**Calculated density, volume per atom, minimum optical phonon frequency and maximum zone-centre phonon frequency without LO shift of crystals of space group Cm that contain nitrogen**

Below are the density, volume per atom, minimum optical phonon frequency and maximum zone-centre phonon frequency without LO shift of 15 crystals of space group Cm that contain nitrogen. None of these numbers comes from experiment. They were all calculated in SevenNet at the SevenNet-0 level.

```json
[
  {"crystal": "AlIn5As3N3", "density (g/cm³)": 5.79, "volume per atom (Å³)": 20.75, "min. optical phonon at Γ (cm⁻¹)": 29.8, "max. phonon at Γ, no LO shift (cm⁻¹)": 554.38},
  {"crystal": "Al4B4P7N", "density (g/cm³)": 2.71, "volume per atom (Å³)": 14.64, "min. optical phonon at Γ (cm⁻¹)": -480.6, "max. phonon at Γ, no LO shift (cm⁻¹)": 799.85},
  {"crystal": "Sc2InBN4", "density (g/cm³)": 3.90, "volume per atom (Å³)": 14.45, "min. optical phonon at Γ (cm⁻¹)": 90.2, "max. phonon at Γ, no LO shift (cm⁻¹)": 1503.11},
  {"crystal": "MgGe2PbN4", "density (g/cm³)": 6.24, "volume per atom (Å³)": 14.40, "min. optical phonon at Γ (cm⁻¹)": -89.2, "max. phonon at Γ, no LO shift (cm⁻¹)": 716.09},
  {"crystal": "YAl3In2N6", "density (g/cm³)": 4.94, "volume per atom (Å³)": 13.54, "min. optical phonon at Γ (cm⁻¹)": 86.0, "max. phonon at Γ, no LO shift (cm⁻¹)": 714.48},
  {"crystal": "MgMnGe2N4", "density (g/cm³)": 4.30, "volume per atom (Å³)": 13.53, "min. optical phonon at Γ (cm⁻¹)": -156.3, "max. phonon at Γ, no LO shift (cm⁻¹)": 745.06},
  {"crystal": "Y2Sc3InN6", "density (g/cm³)": 5.50, "volume per atom (Å³)": 12.88, "min. optical phonon at Γ (cm⁻¹)": 108.6, "max. phonon at Γ, no LO shift (cm⁻¹)": 610.98},
  {"crystal": "Al3Ga3In2N8", "density (g/cm³)": 5.32, "volume per atom (Å³)": 12.33, "min. optical phonon at Γ (cm⁻¹)": 83.5, "max. phonon at Γ, no LO shift (cm⁻¹)": 712.61},
  {"crystal": "YScGa2N4", "density (g/cm³)": 5.85, "volume per atom (Å³)": 11.69, "min. optical phonon at Γ (cm⁻¹)": -110.9, "max. phonon at Γ, no LO shift (cm⁻¹)": 652.75},
  {"crystal": "YScAl2N4", "density (g/cm³)": 4.53, "volume per atom (Å³)": 11.17, "min. optical phonon at Γ (cm⁻¹)": -128.2, "max. phonon at Γ, no LO shift (cm⁻¹)": 695.41},
  {"crystal": "Hf3Nb3CrN7", "density (g/cm³)": 10.25, "volume per atom (Å³)": 11.16, "min. optical phonon at Γ (cm⁻¹)": 62.8, "max. phonon at Γ, no LO shift (cm⁻¹)": 596.57},
  {"crystal": "Sc2Al3BN6", "density (g/cm³)": 3.41, "volume per atom (Å³)": 10.79, "min. optical phonon at Γ (cm⁻¹)": -441.3, "max. phonon at Γ, no LO shift (cm⁻¹)": 886.75},
  {"crystal": "Hf2Ti3C2N3", "density (g/cm³)": 8.74, "volume per atom (Å³)": 10.77, "min. optical phonon at Γ (cm⁻¹)": 96.1, "max. phonon at Γ, no LO shift (cm⁻¹)": 665.03},
  {"crystal": "TaW2CN2", "density (g/cm³)": 15.27, "volume per atom (Å³)": 10.67, "min. optical phonon at Γ (cm⁻¹)": 97.4, "max. phonon at Γ, no LO shift (cm⁻¹)": 582.71},
  {"crystal": "Al2Ga3BN6", "density (g/cm³)": 4.81, "volume per atom (Å³)": 10.29, "min. optical phonon at Γ (cm⁻¹)": -180.3, "max. phonon at Γ, no LO shift (cm⁻¹)": 821.67}
]
```

For Sc2InBN4 the maximum zone-centre phonon frequency without LO shift is 1503.11 cm⁻¹. No crystal in the table goes above that. For AlIn5As3N3 it is 554.38 cm⁻¹, and none goes below. The density and the maximum zone-centre phonon frequency without LO shift tend to move in opposite directions in this table. A crystal with a higher density will most often have a lower maximum zone-centre phonon frequency without LO shift. A few may break the pattern.

Here is a case that breaks the rule. MgGe2PbN4 has a density of 6.24 g/cm³, Y2Sc3InN6 one of 5.50 g/cm³. So the density is higher for MgGe2PbN4. Its maximum zone-centre phonon frequency without LO shift is 716.09 cm⁻¹, though, and that is higher than 610.98 cm⁻¹ for Y2Sc3InN6. Now group the crystals. Take the 4 that contain boron. Their maximum zone-centre phonon frequency without LO shift averages 1002.85 cm⁻¹. For the rest, the average is 658.73 cm⁻¹.

A word on signs. The table lists imaginary phonon frequencies as negative values. Any such value tells us that this form of the structure is not stable.